# Computed maximum atomic spin moment, volume per atom and density for crystals that contain lanthanum

This table covers 9 crystals that contain lanthanum. Its columns give the maximum atomic spin moment, volume per atom and density, computed with PBEsol using VASP 6.6.1.

```
crystal,max. spin moment of an atom (μB),volume per atom (Å³),density (g/cm³)
LaMnAg2 (P4/mmm),3.891,20.27,8.389
La2MnGa6 (Fm-3m),2.565,19.39,7.146
La2ScFeO6 (R-3),0.920,11.81,6.672
La4Mn3CoSi4 (Pmm2),1.772,19.48,6.334
La2TiGaO6 (R-3),0.710,11.92,6.845
LaSc2FeO6 (R3),3.956,12.20,5.180
LaCeH4 (R-3m),0.723,13.76,5.691
LiLa2FeO6 (R-3),2.280,10.98,6.603
LaCrO3 (cubic perovskite),2.601,11.38,6.969
```

For these crystals, the density and the maximum atomic spin moment show no clear link. Now split the table. 3 crystals contain manganese. Their mean density is 7.290 g/cm³. The others average 6.327 g/cm³.